The table lists the maximum atomic spin moment and density of states near the Fermi level of 10 point defects in crystals that contain sulfur, calculated with PBE+D3(BJ) in GPAW 26.7.0.

| crystal | crystal structure | defect | max. spin moment of an atom (μB) | DOS within 0.4 eV of the Fermi level (states/eV per atom) |
|---|---|---|---|---|
| VWSeS3 | P3m1 | Te-doped, cell of 24 atoms | 0.699 | 0.30 |
| TaFeS4 | P-6m2 | 6.25% Br | 1.515 | 0.51 |
| HfNbS4 | P-3m1 | V-doped, cell of 24 atoms | 1.489 | 0.32 |
| VMo3Te2S6 | P3m1 | Br-doped, cell of 36 atoms | 0.617 | 0.38 |
| NbVS4 | P-6m2 | S vacancy (next to 3 V), cell of 23 atoms | 0.000 | 0.60 |
| VW2MoS8 | P3m1 | 3.12% Sb | 0.679 | 0.25 |
| VW3S8 | P-6m2 | 11.1% Bi | 0.697 | 0.24 |
| TiMoTeS3 | P3m1 | 8.33% Sb | 0.000 | 0.66 |
| NbMoS4 | P-6m2 | V-doped, cell of 24 atoms | 0.724 | 0.34 |
| VWMo2S8 | Imm2 | S vacancy (site 2 of 4), cell of 23 atoms | 0.422 | 0.23 |

The data give no clear sign that the maximum atomic spin moment depends on the density of states near the Fermi level.